Crystals that contain lead, with calculated density, effective hole mass and effective electron mass

Listed below are 9 crystals that contain lead with their density, effective hole mass and effective electron mass, as calculated with PBE in GPAW 26.7.0.

| crystal | structure | density (g/cm³) | hole mass (mₑ) | electron mass (mₑ) |
|---|---|---|---|---|
| ZrTiPb2O6 | Fm-3m | 8.0 | 0.5 | 0.769 |
| PbBiSbO6 | P312 | 7.4 | 0.7 | 0.436 |
| HfTiPb2O6 | P4mm | 8.7 | 0.6 | 0.877 |
| Cs2SnPbCl6 | P4/mmm | 3.6 | 0.2 | 0.247 |
| TiSnPb2O6 | I4mm | 7.6 | 0.7 | 0.723 |
| Mg2PbSe3 | P-3m1 | 5.7 | 0.3 | 0.270 |
| MgPbTeSe | P3m1 | 4.9 | 0.5 | 0.387 |
| HfAl2PbO6 | Imm2 | 8.2 | 1.3 | 1.140 |
| CaPbF4 | R-3m | 5.6 | 5.2 | 0.597 |

The highest density was calculated for HfTiPb2O6, at 8.7 g/cm³, and the lowest density for Cs2SnPbCl6, at 3.6 g/cm³. The table showed a tendency for crystals of higher density to have a larger effective electron mass. An exception was PbBiSbO6: its density of 7.4 g/cm³ was higher than the 5.6 g/cm³ of CaPbF4, yet its effective electron mass, 0.436 mₑ, was smaller than that of CaPbF4, 0.597 mₑ. The 5 crystals that contain oxygen had a mean density of 8.0 g/cm³, the others a mean of 5.0 g/cm³.

As is usual with PBE, the volumes were expected to come out slightly larger than measured, and the densities slightly too low.